## Calculated density of states near the Fermi level, defect formation energy, maximum shift of a host atom and outward shift of the neighbours for point defects in crystals that contain yttrium

The table lists density of states near the Fermi level, defect formation energy, maximum shift of a host atom and outward shift of the neighbours for 12 point defects in crystals that contain yttrium. All values were calculated with PBEsol in the unnamed code.

```
crystal,crystal structure,defect,DOS within 0.4 eV of the Fermi level (states/eV per atom),defect formation energy (eV),max. shift of a host atom (Å),mean outward shift of neighbours (Å)
YZrHf2,Pmm2,"Hf-on-Zr antisite, cell of 32 atoms",1.0,0.03,0.014,-0.01
Y2Al4FeGe2,I4/mmm,"Ge-on-Al antisite, cell of 36 atoms",0.4,0.08,0.059,0.00
Y2InCu,P4/mmm,"Cu vacancy, cell of 31 atoms",0.9,0.79,0.068,0.03
Y4TeSe2,R-3m,"Y vacancy (6-fold site), cell of 27 atoms",0.7,1.39,0.110,-0.08
Y3Hf3CoHg2,Amm2,"Y-on-Hg antisite, cell of 27 atoms",1.1,1.35,0.172,0.03
Y2AlGaNi8,Cmmm,"Al-on-Y antisite, cell of 36 atoms",0.7,1.74,0.240,-0.06
Y3Sc2InP6,P3m1,"P-on-Y antisite (site 3 of 3), cell of 48 atoms",0.2,4.47,0.261,-0.18
YMgAg,P-62m,"Ag-on-Y antisite, cell of 27 atoms",0.8,1.20,0.266,-0.10
YWO4,Cmmm,"W-on-Y antisite, cell of 24 atoms",0.4,5.45,0.294,-0.24
YCu,CsCl type,"Cu-on-Y antisite, cell of 32 atoms",0.7,1.99,0.387,0.06
Y3Pd4,R-3,"Pd-on-Y antisite, cell of 28 atoms",0.5,3.14,0.473,-0.13
YC6,P6_3/mmc,"C vacancy, cell of 41 atoms",0.2,2.31,1.017,0.05
```

Of all the crystals here, the W-on-Y antisite in YWO4 has the highest defect formation energy. Its value is 5.45 eV. The lowest defect formation energy is that of the Hf-on-Zr antisite in YZrHf2, 0.03 eV. Look at maximum shift of a host atom and defect formation energy side by side. A larger maximum shift of a host atom usually comes with a higher defect formation energy. Take the Cu-on-Y antisite in YCu and the P-on-Y antisite in Y3Sc2InP6. The Cu-on-Y antisite in YCu has the larger maximum shift of a host atom, 0.387 Å against 0.261 Å. But its defect formation energy is lower, 1.99 eV against 4.47 eV.

Two points about the defects. They are neutral, and their energies assume atoms are exchanged with the pure elements.